Below are 16 crystals of two elements with their band gap and formation energy. All values were calculated with r2SCAN+D3(BJ)-ATM using the unnamed plane-wave code.

```
crystal     structure  band gap (eV)  formation energy (eV/atom)
BeAu            P2_13            0.0                       -0.13
Sc2C         I4_1/amd            0.0                       -0.60
Ta5Nb            P2/m            0.0                        0.00
In2Sn    antifluorite            0.0                        0.06
CdH2         fluorite            0.0                        0.51
Ta2Se5           C2/c            0.2                       -0.66
Mg2Sn    antifluorite            0.2                       -0.26
Sn3N4           I-43d            0.6                        0.17
SeO3             R-3c            1.3                       -0.23
InS              Pnnm            1.6                       -0.76
Hf3N4           I-43d            2.2                       -1.69
Ta2O5            Cmmm            2.7                       -3.08
Ga2O3        P6_3/mmc            2.9                       -2.04
ZrO2           Pca2_1            4.4                       -3.76
HfO2           P2_1/c            4.6                       -3.83
HfO2           Pca2_1            5.0                       -3.82
```

In most cases, the crystals with a larger band gap show a lower formation energy. Not every pair fits. The band gap of Sn3N4 is larger than that of Sc2C (0.6 eV against 0.0 eV), and still the formation energy of Sn3N4 is higher (0.17 eV/atom against -0.60 eV/atom). For the 6 crystals that contain oxygen, the mean formation energy comes to -2.79 eV/atom. The remaining crystals average -0.34 eV/atom.